The lattice parameter a and product of resistivity and mean free path below were calculated for 18 crystals with the bcc structure with PBE, using VASP.

```
crystal  a (Å)  resistivity × mean free path (×10⁻¹⁶ Ω m²)
V        2.998                                       3.498
Nb       3.321                                       3.946
Co       2.805                                       4.092
Ta       3.319                                       4.290
Fe       2.830                                       5.411
Zr       3.576                                       5.738
Sn       3.808                                       5.993
Mo       3.165                                       6.095
Bi       3.981                                       6.654
La       4.233                                       6.764
In       3.817                                       7.497
Pb       3.999                                       7.843
Au       3.299                                       8.431
Li       3.430                                       9.386
Na       4.183                                      14.156
K        5.277                                      22.255
Rb       5.661                                      25.667
Sr       4.755                                      32.282
```

Crystals with a larger product of resistivity and mean free path mostly have a larger lattice parameter a as well. Compare Au and Sn: the product of resistivity and mean free path of Au is larger (8.431 ×10⁻¹⁶ Ω m² against 5.993 ×10⁻¹⁶ Ω m²), but its lattice parameter a is smaller (3.299 Å against 3.808 Å). Li and Bi are another exception: Li has the larger product of resistivity and mean free path (9.386 ×10⁻¹⁶ Ω m² against 6.654 ×10⁻¹⁶ Ω m²), but its lattice parameter a is smaller (3.430 Å against 3.981 Å). The largest lattice parameter a belongs to Rb at 5.661 Å, the smallest lattice parameter a to Co at 2.805 Å.